### Distance to the site's neighbours and change in volume per atom of point defects in crystals that contain gallium

Calculated distance to the site's neighbours and change in volume per atom are given for 8 point defects in crystals that contain gallium. The calculations were done with r2SCAN in VASP.

| crystal | crystal structure | defect | mean distance to neighbours (Å) | change in volume (%) |
|---|---|---|---|---|
| GaIn3Te3Se | Cm | 16.7% I | 3.168 | 2.19 |
| GaInSb2 | P3m1 | Pb-doped, cell of 36 atoms | 2.919 | 1.09 |
| GaIn2AsP2 | P3m1 | 25% Te | 2.782 | 9.03 |
| GaSb | zinc blende | 25% Cd | 2.761 | 4.15 |
| Ga2AsP | P3m1 | Sn-doped, cell of 36 atoms | 2.545 | 2.07 |
| GaIn2P3 | P3m1 | Ge-doped, cell of 24 atoms | 2.406 | −0.98 |
| Al4GaB3P8 | Cm | 6.25% Si | 2.239 | 0.22 |
| AlGaPN | Pmn2_1 | 25% Mn | 1.985 | −1.05 |

The distance to the site's neighbours and the change in volume per atom tend to rise together. A larger distance to the site's neighbours is mostly found with a larger change in volume per atom. Against this tendency, the change in volume per atom of GaIn3Te3Se with 16.7% I (2.19 %) is smaller than that of GaIn2AsP2 with 25% Te (9.03 %), although GaIn3Te3Se with 16.7% I has a larger distance to the site's neighbours (3.168 Å against 2.782 Å). Compare GaIn2AsP2 with 25% Te and GaSb with 25% Cd. Their distance to the site's neighbours is close (2.782 Å, 2.761 Å). Their change in volume per atom clearly differs (9.03 %, 4.15 %). The crystals that contain phosphorus number 5. A mean distance to the site's neighbours of 2.391 Å is found for them, against 2.949 Å for the rest.